# Crystals of three elements: effective hole mass, band gap and mean nearest-neighbour distance

Here we compare effective hole mass, band gap and mean nearest-neighbour distance for 10 crystals of three elements. The values come from calculations with RPBE, run in VASP. One column is different. The mean atomic mass comes from the formula, not from the calculations.

```
crystal           hole mass (mₑ)  band gap (eV)  mean nearest-neighbour distance (Å)  mean atomic mass (u)
YTlS2 (R-3m)                 0.4            1.6                                 2.92                    89
TaNbN2 (Pc)                  0.2            0.5                                 2.23                    75
B2SbAs (R3m)                 0.2            0.8                                 2.15                    55
ScTaO4 (P-4m2)               1.5            2.6                                 2.03                    48
Sr2ZrO4 (I4/mmm)             1.6            3.2                                 2.20                    47
Al3As2P (I-4m2)              0.3            1.6                                 2.46                    44
Ge2N2O (Cmc2_1)              1.4            2.2                                 1.83                    38
YAlO3 (R-3)                  1.8            4.9                                 2.00                    33
MgGeN2 (P2_1/c)              0.9            2.1                                 1.95                    31
LiNbO3 (R3c)                 2.2            3.4                                 1.95                    30
```

Look at band gap and effective hole mass side by side. A larger band gap usually comes with a larger effective hole mass. YAlO3 goes against this. Its band gap is larger than that of LiNbO3, 4.9 eV against 3.4 eV. Yet its effective hole mass is smaller: 1.8 mₑ against 2.2 mₑ. Group the crystals by whether they contain oxygen. There are 5 that do, with a mean effective hole mass of 1.7 mₑ. The others have a mean of 0.4 mₑ.